**A comparison of density and volume per atom for crystals of space group P6/mmm**

In the following table I have gathered the density and volume per atom of 8 crystals of space group P6/mmm, which were obtained from revPBE calculations carried out in the unnamed plane-wave code. The mean atomic mass in the table is not a result of the calculations, since it follows directly from the chemical formula.

```
crystal  mean atomic mass (u)  density (g/cm³)  volume per atom (Å³)
Bi                      209.0           10.617                 32.68
Co                       58.9            9.095                 10.76
Y                        88.9            4.406                 33.51
P                        31.0            3.536                 14.55
Ba                      137.3            3.345                 68.18
Sr                       87.6            2.501                 58.18
Na                       23.0            0.963                 39.63
K                        39.1            0.809                 80.23
```

The volume per atom ranges from 10.76 Å³ for Co, which has the smallest volume per atom, up to 80.23 Å³ for K, which has the largest volume per atom. The volume per atom and the density appear to be inversely linked, since a larger volume per atom generally comes with a lower density in this set. An example that breaks the trend is Ba, whose volume per atom of 68.18 Å³ is larger than the 39.63 Å³ of Na, but whose density of 3.345 g/cm³ is higher than the 0.963 g/cm³ of Na. Since Ba has heavier atoms on average than Na (137.3 u against 23.0 u), it ends up denser despite its larger volume per atom. Density being mean atomic mass over volume per atom, this difference in mass accounts for the result.

Volumes calculated with revPBE are usually a little larger than measured ones, which makes the densities slightly too low.